Listed below are 19 crystals that contain scandium with their band gaps, as obtained from PBEsol calculations in GPAW 26.7.0. Prior to these calculations, all structures were relaxed with LDA. No calculation is required for the mean atomic mass, which is fixed by the formula.

| crystal | structure | band gap (eV) | mean atomic mass (u) |
|---|---|---|---|
| Lu2ScGaSe6 | P-6m2 | 0.000 | 93.8 |
| ScNbCo2Sb2 | R3m | 0.958 | 83.2 |
| ScZrInCo2 | Cmmm | 0.000 | 73.8 |
| ScAl2InAs4 | P3m1 | 0.552 | 64.2 |
| ScIn5N6 | P31m | 0.759 | 58.6 |
| LuScO3 | P3m1 | 3.575 | 53.6 |
| Sc4Al2CuAg | P4/mmm | 0.000 | 50.7 |
| Y2ScAlGaIn3N8 | Cm | 1.263 | 48.5 |
| ScInN2 | P3m1 | 1.149 | 46.9 |
| LaScO3 | P3m1 | 3.586 | 46.4 |
| ScGaIn2O6 | R3 | 2.526 | 44.0 |
| ScCoSi | Pnma | 0.000 | 44.0 |
| YScGaN3 | Imm2 | 0.836 | 40.9 |
| KSc3VP4 | P-43m | 0.000 | 38.8 |
| Y2Sc6AlInN10 | P1 | 0.416 | 36.5 |
| Sc2AlInN4 | Pmm2 | 1.167 | 36.0 |
| ScN | P6_3/mmc | 0.296 | 29.5 |
| Sc2AlN3 | C2/m | 0.201 | 26.5 |
| Sc2BN3 | C2/m | 0.000 | 23.8 |

The band gap and the mean atomic mass appear to be unrelated for the crystals listed here. A mean band gap of 3.229 eV is obtained for the 3 crystals that contain oxygen, compared with 0.475 eV for the others.

These calculations give no indication of whether every crystal listed can be made. Some of the crystals exist only on paper.